This table reports the distance to the site's neighbours and change in volume per atom of 9 point defects in crystals that contain carbon, calculated with PET-OMAD-S using UPET 0.3.1.

```json
[
  {"crystal": "Hf2Ti2CN", "crystal structure": "Pm", "defect": "25% V", "mean distance to neighbours (Å)": 2.0750, "change in volume (%)": -4.709},
  {"crystal": "TaW2Mo2C5", "crystal structure": "P3m1", "defect": "16.7% Mn", "mean distance to neighbours (Å)": 2.1279, "change in volume (%)": -1.455},
  {"crystal": "HfSi5Ge2C4", "crystal structure": "Pmm2", "defect": "25% N", "mean distance to neighbours (Å)": 1.9275, "change in volume (%)": -0.619},
  {"crystal": "TaVC", "crystal structure": "P3m1", "defect": "N-doped, cell of 27 atoms", "mean distance to neighbours (Å)": 2.0881, "change in volume (%)": -0.381},
  {"crystal": "TaSiC2", "crystal structure": "R3m", "defect": "Ga-doped, cell of 64 atoms", "mean distance to neighbours (Å)": 2.0676, "change in volume (%)": 0.594},
  {"crystal": "TaNbC", "crystal structure": "P3m1", "defect": "16.7% Hf", "mean distance to neighbours (Å)": 2.2389, "change in volume (%)": 1.096},
  {"crystal": "NbC", "crystal structure": "rock salt", "defect": "Sn-doped, cell of 32 atoms", "mean distance to neighbours (Å)": 2.2544, "change in volume (%)": 1.144},
  {"crystal": "Hf2Ta2NbC5", "crystal structure": "R-3m", "defect": "20% B", "mean distance to neighbours (Å)": 2.2808, "change in volume (%)": 1.732},
  {"crystal": "Ta4NbC5", "crystal structure": "R-3m", "defect": "25% Hf", "mean distance to neighbours (Å)": 2.2777, "change in volume (%)": 2.012}
]
```

Among these crystals, Ta4NbC5 with 25% Hf has the largest change in volume per atom, 2.012 %, and Hf2Ti2CN with 25% V the smallest change in volume per atom, -4.709 %. Moving to entries with a larger change in volume per atom, one usually finds that the distance to the site's neighbours is larger as well.

An exception is Ga-doped TaSiC2: its change in volume per atom (0.594 %) is larger than that of TaW2Mo2C5 with 16.7% Mn (-1.455 %), yet its distance to the site's neighbours, 2.0676 Å, is smaller than that of TaW2Mo2C5 with 16.7% Mn (2.1279 Å). On average, crystals that contain niobium (4 of them) show a change in volume per atom of 1.496 %, and the others one of -1.314 %.